**Summary of density and volume per atom for crystals of the CdI2 type**

The table lists the density and volume per atom of 7 crystals of the CdI2 type, calculated with PBE in VASP 6.6.1. The mean atomic mass needed no calculation beyond the formula.

| crystal | density (g/cm³) | volume per atom (Å³) | mean atomic mass (u) |
|---|---|---|---|
| AsTe2 | 6.43 | 28.4 | 110 |
| WSe2 | 8.06 | 23.5 | 114 |
| LiHg2 | 10.09 | 22.4 | 136 |
| Zn2S | 5.28 | 17.1 | 54 |
| Al2Ni | 4.50 | 13.9 | 38 |
| SnH2 | 5.02 | 13.3 | 40 |
| LiBe2 | 1.48 | 9.4 | 8 |

For volume per atom, the extremes were AsTe2 at 28.4 Å³ and LiBe2 at 9.4 Å³. Where the mean atomic mass was higher, the volume per atom was usually larger too. One exception was LiHg2: its mean atomic mass was higher than that of AsTe2 (136 u against 110 u), yet its volume per atom was smaller (22.4 Å³ against 28.4 Å³).

Compared with measurements, PBE usually gives slightly larger volumes and therefore slightly lower densities.